### Formation energy, density and lattice parameter a across crystals of space group P-6m2 that contain selenium

GPAW calculations with r2SCAN+D3(BJ) gave the formation energy, density and lattice parameter a of the 18 crystals of space group P-6m2 that contain selenium set out in the table. The column of mean atomic mass comes from the chemical formula, not from the calculations.

```
crystal     mean atomic mass (u)  formation energy (eV/atom)  density (g/cm³)  a (Å)
CdSnTeSe                   109.4                      −0.162            5.058  4.413
ZnSnTeSe                    97.7                      −0.235            4.751  4.185
NbGaTe2Se2                  96.0                      −0.321            6.675  3.650
WSnSe2S2                    87.4                      −0.416            6.794  3.437
MgSnTeSe                    87.4                      −0.469            4.105  4.466
TaInSe4                    101.9                      −0.526            7.169  3.542
In2TeSe                    109.1                      −0.541            5.575  4.160
HfWTe2Se2                  129.2                      −0.562            8.667  3.539
TiWTe2Se2                  107.5                      −0.579            7.599  3.461
Al2TeSe                     65.1                      −0.590            3.858  3.917
ReMoSe2S2                   84.0                      −0.599            7.219  3.288
GaInSe2                     85.6                      −0.658            5.304  3.881
TaAlSe4                     87.3                      −0.665            6.546  3.460
GaSe                        74.3                      −0.688            5.027  3.759
NbMoSe4                     84.1                      −0.862            6.595  3.379
MoSeS                       69.0                      −0.906            6.006  3.233
YNbTe2Se2                   99.2                      −0.938            6.036  3.906
TiWSe2S2                    75.6                      −1.031            6.366  3.315
```

The largest lattice parameter a in the table belongs to MgSnTeSe (4.466 Å), and the smallest to MoSeS (3.233 Å). On the whole, crystals with a higher density have a smaller lattice parameter a. The tendency is not without exceptions. Compare TaInSe4 and MoSeS. Although TaInSe4 has the higher density (7.169 g/cm³, with 6.006 g/cm³ for MoSeS), its lattice parameter a is larger, at 3.542 Å against 3.233 Å.